Crystals that contain rubidium and their band gap, volume per atom and density

The band gap, volume per atom and density shown here for 10 crystals that contain rubidium were obtained by calculation, with optB88-vdW as the method and SIESTA 5.4.2 as the program. The mean atomic mass is not a calculated result. It follows directly from the formula.

```
crystal	structure	band gap (eV)	volume per atom (Å³)	mean atomic mass (u)	density (g/cm³)
RbK2BiCl6	Fm-3m	3.902	37.478	58.53	2.594
RbLaO2	R-3m	3.470	19.840	64.09	5.364
RbScO2	R-3m	3.319	14.806	40.61	4.554
Rb2S	antifluorite	1.897	38.564	67.67	2.914
Rb2KNaS6	Cm	1.175	27.193	42.54	2.598
RbKMg4As2S2	C222	1.049	30.581	43.58	2.366
Rb2Pt3Se2S2	Cmmm	0.994	25.775	108.69	7.003
RbTlO2	R-3m	0.807	17.470	80.46	7.648
RbNa	CsCl type	0.000	55.525	54.23	1.622
Rb2Sn2O5	P4/mmm	0.000	17.121	54.26	5.263
```

On the whole, crystals with a larger volume per atom have a lower density, though there are exceptions. Rb2Pt3Se2S2 does not fit this tendency: its volume per atom is larger than that of RbScO2 (25.775 Å³ against 14.806 Å³), yet its density is higher (7.003 g/cm³ against 4.554 g/cm³). One might expect Rb2Pt3Se2S2 to be less dense than RbScO2, given its larger volume per atom. Its atoms, however, are heavier on average (108.69 u compared with 40.61 u), and because density is mean atomic mass over volume per atom, that is enough to make Rb2Pt3Se2S2 the denser crystal.